The table lists the distance to the site's neighbours and change in volume per atom of 17 vanadium-doped crystals. All values were calculated with r2SCAN in the unnamed plane-wave code.

| crystal | crystal structure | defect | mean distance to neighbours (Å) | change in volume (%) |
|---|---|---|---|---|
| CaTa4O11 | P6_322 | V-doped, cell of 32 atoms | 1.920 | -1.18 |
| Ta2Ni3 | P4/nmm | V-doped, cell of 40 atoms | 2.519 | -0.85 |
| W2MoSi6 | C222 | V-doped, cell of 36 atoms | 2.575 | -0.50 |
| Mo3Ge | Pm-3n | V-doped, cell of 32 atoms | 2.846 | -0.54 |
| Hf3Ge2 | P4/mbm | V-doped, cell of 30 atoms | 2.714 | -1.38 |
| Ti | hcp | V-doped, cell of 36 atoms | 2.870 | -0.63 |
| ZrCo2Si2 | I4/mmm | V-doped, cell of 25 atoms | 2.940 | -1.03 |
| TaTe4 | P4/mcc | V-doped, cell of 40 atoms | 2.845 | -0.15 |
| TiTaC2 | Pmmn | V-doped, cell of 32 atoms | 2.183 | -0.59 |
| W2Si3Ge | Cmmm | V-doped, cell of 24 atoms | 2.575 | -0.76 |
| ZrO2 | P2_1/c | V-doped, cell of 24 atoms | 2.129 | -1.38 |
| TiAl6Mo | C2/m | V-doped, cell of 48 atoms | 2.764 | -0.13 |
| TaNbC2 | C2/m | V-doped, cell of 32 atoms | 2.204 | -1.00 |
| Ti2SnC | P6_3/mmc | V-doped, +1.6% biaxial strain in the (0001) plane, cell of 32 atoms | 2.084 | -0.42 |
| TiTa4Mo5 | P4/mmm | V-doped, cell of 40 atoms | 2.718 | -0.41 |
| SrTiO3 | I4/mcm | V-doped, cell of 40 atoms | 2.706 | -1.70 |
| Cr3Ga | Pm-3n | V-doped, cell of 32 atoms | 2.659 | 0.49 |

The distance to the site's neighbours and the change in volume per atom appear unrelated in this table.